Calculations with PBEsol, run in the unnamed code, supply the elastic constant C12, minimum direct gap and refractive index of the 11 crystals of space group R-3m in the table. The calculations play no part in the mean atomic mass, which the formula already gives.

| crystal | C12 (GPa) | mean atomic mass (u) | minimum direct gap (eV) | long-wavelength refractive index |
|---|---|---|---|---|
| ZrSi5N8 | 141.4 | 25 | 1.5 | 2.6 |
| Sc2GaIn2N5 | 134.8 | 46 | 1.7 | 3.1 |
| MgGeN2 | 113.6 | 31 | 2.8 | 2.5 |
| YScIn2N4 | 113.7 | 52 | 1.9 | 3.0 |
| GaCuO2 | 86.8 | 41 | 1.7 | 2.5 |
| Sr3V2O8 | 53.2 | 38 | 3.8 | 2.0 |
| ScAuO2 | 76.6 | 68 | 1.8 | 2.8 |
| Cs4HfGeCl12 | 7.2 | 67 | 2.6 | 1.7 |
| MgZn3C4N8 | 64.6 | 24 | 2.5 | 2.1 |
| AlGaAg2O4 | 88.9 | 47 | 2.3 | 2.5 |
| Sc2AlInN4 | 133.5 | 36 | 2.1 | 2.9 |

Cs4HfGeCl12 has the lowest elastic constant C12 of the set and ZrSi5N8 the highest, with 7.2 GPa and 141.4 GPa. Crystals with a higher elastic constant C12 tend to have a higher refractive index as well. Compare ZrSi5N8 with YScIn2N4: the elastic constant C12 of ZrSi5N8, 141.4 GPa, exceeds that of YScIn2N4, 113.7 GPa, yet the refractive index of ZrSi5N8, 2.6, is lower than the 3.0 of YScIn2N4. A mean elastic constant C12 of 116.9 GPa characterizes the 6 crystals that contain nitrogen, while the remaining crystals average 62.5 GPa.